**Films that contain calcium compared by surface energy, electron affinity and ionisation energy**

This table collects 14 films that contain calcium together with their surface energy, electron affinity and ionisation energy. The values come from calculations with r2SCAN, run in VASP.

\begin{tabular}{lrrrrr}
\hline
crystal & crystal structure & film & surface energy (J/m²) & electron affinity (eV) & ionisation energy (eV) \\
\hline
Ca2BrN(11-20) & R-3m & 7.3 Å & 0.9 & 1.6 & 3.1 \\
CaH2(010) & Pnma & 3.5 Å & 0.6 & 1.7 & 5.7 \\
CaCl2(010) & Pnnm & 6.5 Å & 0.3 & 2.0 & 8.1 \\
CaBrCl(110) & P2/m & 14.2 Å & 0.3 & 2.1 & 7.2 \\
Ca3SeS2(11-20) & P-6m2 & 6.0 Å & 0.9 & 2.3 & 4.5 \\
CaSe(001) & rock salt & 11.8 Å & 0.4 & 2.3 & 5.0 \\
CaCd2C3N6(010) & C2/m & 10.7 Å & 0.5 & 2.6 & 5.5 \\
CaCuP(11-20) & P6\_3/mmc & 8.0 Å & 1.2 & 2.7 & 3.7 \\
CaPdBN(100) & P4/nmm & 9.3 Å & 1.3 & 3.0 & 3.1 \\
SrCaCu2P2(11-20) & P-3m1 & 6.0 Å & 1.2 & 3.2 & 3.9 \\
CaTiO3(001) & Pnma & 10.7 Å & 1.2 & 3.3 & 6.4 \\
Ca3H2I4(100) & I4/mmm & 13.4 Å & 0.2 & 3.4 & 6.4 \\
CaC2(110) & I4/mmm & 16.2 Å & 0.5 & 3.4 & 5.2 \\
CaMg2Sb2(10-11) & P-3m1 & 17.7 Å & 0.8 & 4.0 & 5.2 \\
\hline
\end{tabular}

The surface energy runs from 0.2 J/m² for Ca3H2I4(100) up to 1.3 J/m² for CaPdBN(100). There is a tendency here: a higher surface energy usually goes along with a lower ionisation energy. The trend is not followed by CaTiO3(001) and CaSe(001). The surface energy of CaTiO3(001) is higher (1.2 J/m², against 0.4 J/m² for CaSe(001)), while the ionisation energy of CaTiO3(001), at 6.4 eV, is higher than the 5.0 eV of CaSe(001).